**In-plane Young's modulus and mean nearest-neighbour distance of single layers**

Using UPET 0.3.1 with PET-MAD-S 1.6+D3(BJ), I obtained in-plane Young's modulus and mean nearest-neighbour distance for 6 single layers. These are listed in the table.

| crystal | in-plane Young's modulus (N/m) | mean nearest-neighbour distance (Å) |
|---|---|---|
| WMoS4 | 132.45 | 2.40 |
| AlN | 127.60 | 1.79 |
| GaN | 117.45 | 1.84 |
| GaClO | 116.73 | 2.26 |
| WMoTe4 | 72.53 | 2.72 |
| NaLuAsCl | 48.52 | 2.77 |

The largest mean nearest-neighbour distance in the table belongs to NaLuAsCl (2.77 Å), the smallest to AlN (1.79 Å). The mean nearest-neighbour distance and the in-plane Young's modulus tend to move in opposite directions: a larger mean nearest-neighbour distance usually comes with a lower in-plane Young's modulus. An exception is WMoS4: its mean nearest-neighbour distance (2.40 Å) is larger than that of GaN (1.84 Å), yet its in-plane Young's modulus (132.45 N/m) is higher than that of GaN (117.45 N/m).